Here are the Debye temperature, shear modulus and minimum optical phonon frequency for 16 crystals of two elements. All values were calculated with PET-MAD-S 1.6, using UPET 0.3.1.

| crystal | elastic Debye temperature (K) | shear modulus (GPa) | min. optical phonon at Γ (cm⁻¹) |
|---|---|---|---|
| TiAl3 (Cu3Au type) | 580.43 | 67 | 277.7 |
| NbP (WC type) | 547.67 | 113 | 346.0 |
| MgAl (R-3m) | 458.32 | 31 | 158.3 |
| RhW (P4/mmm) | 368.16 | 119 | 148.2 |
| PtGe4 (Ccce) | 279.11 | 44 | 79.3 |
| ReGe2 (I4/mmm) | 269.15 | 48 | 126.6 |
| PbF2 (fluorite) | 232.09 | 25 | 111.2 |
| VAu3 (P4/mmm) | 190.52 | 34 | 44.9 |
| Ag3Au2 (R-3m) | 183.98 | 27 | 32.2 |
| Ta7Nb (Im-3m) | 182.87 | 32 | 82.3 |
| Nb7V (I4/mmm) | 169.13 | 14 | 96.1 |
| TaNb3 (Fm-3m) | 163.74 | 17 | 111.2 |
| NaCd3 (Cu3Au type) | 161.70 | 12 | 66.9 |
| BaSb2 (P6/mmm) | 144.46 | 12 | −32.4 |
| CuSn (NiAs type) | 113.30 | 6 | 101.2 |
| RbI3 (I4/mmm) | 92.68 | 4 | −37.5 |

On the whole, the Debye temperature tends to be higher where the minimum optical phonon frequency is higher. CuSn and Ag3Au2 go against this. The minimum optical phonon frequency of CuSn is higher (101.2 cm⁻¹ against 32.2 cm⁻¹), but its Debye temperature is lower than that of Ag3Au2 (113.30 K against 183.98 K). The lowest minimum optical phonon frequency belongs to RbI3, at −37.5 cm⁻¹. The highest belongs to NbP, at 346.0 cm⁻¹. To read the phonon table: negative frequencies are imaginary frequencies. When one appears, the structure cannot be stable in this form.